A table of maximum zone-centre phonon frequency without LO shift, mean nearest-neighbour distance, longitudinal speed of sound and Debye temperature for crystals that contain tungsten

The values in the table are the maximum zone-centre phonon frequency without LO shift, mean nearest-neighbour distance, longitudinal speed of sound and Debye temperature of 11 crystals that contain tungsten, each calculated with PET-MAD-S 1.6 in UPET.

| crystal | structure | max. phonon at Γ, no LO shift (cm⁻¹) | mean nearest-neighbour distance (Å) | longitudinal speed of sound (km/s) | elastic Debye temperature (K) |
|---|---|---|---|---|---|
| TaWMoAs3 | Amm2 | 275 | 2.57 | 5.32 | 399.9 |
| AlWSe4 | C2/m | 357 | 2.44 | 4.06 | 282.9 |
| ZrWS2 | Pmm2 | 390 | 2.52 | 5.42 | 372.4 |
| Ti3WSi4 | Pmm2 | 429 | 2.62 | 6.06 | 426.8 |
| TaW3C2N2 | Cm | 587 | 2.19 | 5.92 | 520.3 |
| WMo3N4 | C2/m | 629 | 2.16 | 6.95 | 600.8 |
| HfWO4 | P4/mmm | 680 | 2.14 | 6.39 | 542.8 |
| WMoC | Pca2_1 | 689 | 2.10 | 5.86 | 426.5 |
| WMoC | I-4m2 | 714 | 2.05 | 6.11 | 472.8 |
| Ta2WCN2 | P3m1 | 730 | 2.20 | 6.07 | 551.1 |
| HfWSiGeO8 | P-1 | 850 | 1.84 | 7.59 | 662.7 |

No crystal in the table exceeded the longitudinal speed of sound of HfWSiGeO8, which came to 7.59 km/s, and none fell below the 4.06 km/s of AlWSe4. Crystals with a higher Debye temperature mostly had a higher longitudinal speed of sound as well. Not every pair followed this tendency. TaWMoAs3 had the higher Debye temperature (399.9 K against 372.4 K for ZrWS2), yet its longitudinal speed of sound was lower: 5.32 km/s against 5.42 km/s.